Elemental crystals: volume per atom, density of states near the Fermi level, Fermi velocity and density

We calculated the volume per atom, density of states near the Fermi level, Fermi velocity and density of 7 elemental crystals with PBEsol+D3(BJ), using GPAW. The values are collected below.

| crystal | structure | volume per atom (Å³) | DOS within 0.2 eV of the Fermi level (states/eV per atom) | mean Fermi velocity (×10⁵ m/s) | density (g/cm³) |
|---|---|---|---|---|---|
| Mg | fcc | 21.46 | 0.447 | 11.43 | 1.881 |
| Mg | bcc | 21.18 | 0.401 | 10.92 | 1.905 |
| Al | P6_3/mmc | 15.67 | 0.392 | 12.79 | 2.860 |
| Al | fcc | 15.62 | 0.380 | 14.80 | 2.868 |
| Zn | hcp | 13.30 | 0.182 | 14.26 | 8.165 |
| Bi | Pm-3m | 32.05 | 0.508 | 17.84 | 10.827 |
| Au | fcc | 16.71 | 0.279 | 13.51 | 19.570 |

There is a general tendency for the density to be higher in crystals where the Fermi velocity is higher. The tendency does not hold for Al (fcc) and Au. With a Fermi velocity of 14.80 ×10⁵ m/s against 13.51 ×10⁵ m/s, Al (fcc) still has a density of 2.868 g/cm³, which is lower than the 19.570 g/cm³ of Au. The Fermi velocity is highest for Bi and lowest for Mg (bcc), with values of 17.84 ×10⁵ m/s and 10.92 ×10⁵ m/s.